# Computed band gap and effective hole mass for a set of crystals that contain hafnium

Listed below are band gap and effective hole mass for 11 crystals that contain hafnium. None of the values is measured, since all come from PBEsol+U calculations in SIESTA. The geometries used here come from an earlier relaxation with PBE.

| crystal | band gap (eV) | hole mass (mₑ) |
|---|---|---|
| HfTi3O8 (P2/m) | 2.146 | 2.07 |
| ZrHfTi2O8 (I-4) | 3.353 | 1.77 |
| HfSn3O8 (P2/m) | 1.057 | 1.60 |
| ZrHfSi2O8 (I-4) | 4.130 | 1.53 |
| HfGe3O8 (P2/m) | 1.016 | 1.52 |
| ZrHf2SnO8 (Pmm2) | 2.256 | 1.44 |
| HfPbO3 (I4/m) | 2.327 | 1.24 |
| ZrHfGeO6 (P3m1) | 1.915 | 0.96 |
| ZrHfTiO6 (P3m1) | 2.272 | 0.70 |
| KHf2BiO6 (C2/m) | 3.021 | 0.69 |
| HfTi2Pb3O9 (P4mm) | 2.264 | 0.59 |

No systematic trend links the effective hole mass to the band gap in this set. The effective hole mass is almost identical for ZrHfSi2O8 (1.53 mₑ) and HfGe3O8 (1.52 mₑ). The band gap, by contrast, is 4.130 eV for ZrHfSi2O8 and 1.016 eV for HfGe3O8.